Table of films with (100) faces that contain molybdenum with their computed work function and mean nearest-neighbour distance

What you see in the table are the work function and mean nearest-neighbour distance of 13 films with (100) faces that contain molybdenum, calculated with PBEsol using Quantum ESPRESSO 7.5.

| crystal | crystal structure | film | work function (eV) | mean nearest-neighbour distance (Å) |
|---|---|---|---|---|
| Ti2Mo3(100) | C2/m | 19.0 Å | 3.503 | 2.606 |
| TiMoN(100) | I-4m2 | 8.4 Å | 3.800 | 2.032 |
| WMo3N2(100) | Imm2 | 6.3 Å | 4.064 | 2.061 |
| TaMo2(100) | Fmmm | 4.8 Å | 4.095 | 2.514 |
| VWMoSi6(100) | Fmm2 | 6.7 Å | 4.313 | 2.519 |
| W4Mo(100) | C2/m | 19.3 Å | 4.407 | 2.654 |
| WMoSi4(100) | C2/m | 3.9 Å | 4.457 | 2.490 |
| Mo2SiC(100) | Pmn2_1 | 8.9 Å | 4.458 | 2.118 |
| WMoN2(100) | Imm2 | 5.7 Å | 4.485 | 2.079 |
| WMoSi2Ge2(100) | C2/m | 8.0 Å | 4.511 | 2.575 |
| MoSiGe(100) | I4mm | 11.4 Å | 4.769 | 2.586 |
| CoW3Mo(100) | – | 13 Å, Co at the surface | 4.962 | 2.519 |
| WMoO4(100) | Cmmm | 7.0 Å | 5.594 | 1.920 |

The work function spans from 3.503 eV for Ti2Mo3(100) up to 5.594 eV for WMoO4(100). In this table there is no clear connection between the work function and the mean nearest-neighbour distance. WMo3N2(100) and TaMo2(100) have nearly the same work function, 4.064 eV and 4.095 eV, but their mean nearest-neighbour distance differs clearly: 2.061 Å against 2.514 Å.